Table of calculated minimum optical phonon frequency, mean nearest-neighbour distance and lattice thermal conductivity at 300 K: crystals with the half-Heusler structure that contain silicon

The table lists the minimum optical phonon frequency, mean nearest-neighbour distance and lattice thermal conductivity at 300 K of 7 crystals with the half-Heusler structure that contain silicon, calculated with PBEsol in VASP 6.6.1.

| crystal | min. optical phonon at Γ (cm⁻¹) | mean nearest-neighbour distance (Å) | lattice thermal conductivity at 300 K (W/(m K)) |
|---|---|---|---|
| NaAlSi | 261.65 | 2.704 | 8.0 |
| ScAuSi | 220.05 | 2.649 | 13.3 |
| HfPtSi | 184.59 | 2.614 | 27.4 |
| HfPdSi | 200.06 | 2.598 | 41.4 |
| TiPtSi | 258.35 | 2.529 | 31.1 |
| TiPdSi | 265.39 | 2.516 | 31.9 |
| HfNiSi | 245.52 | 2.477 | 31.9 |

In general, the mean nearest-neighbour distance falls as the lattice thermal conductivity at 300 K rises, although not in every case. The tendency does not hold between HfPdSi and TiPdSi: the lattice thermal conductivity at 300 K is 41.4 W/(m K) for HfPdSi and 31.9 W/(m K) for TiPdSi, but the mean nearest-neighbour distance is 2.598 Å for HfPdSi and 2.516 Å for TiPdSi, so HfPdSi has the larger mean nearest-neighbour distance. Replacing one element by the next heavier one in its group raises the mean nearest-neighbour distance at each step: HfNiSi 2.477 Å, HfPdSi 2.598 Å, HfPtSi 2.614 Å.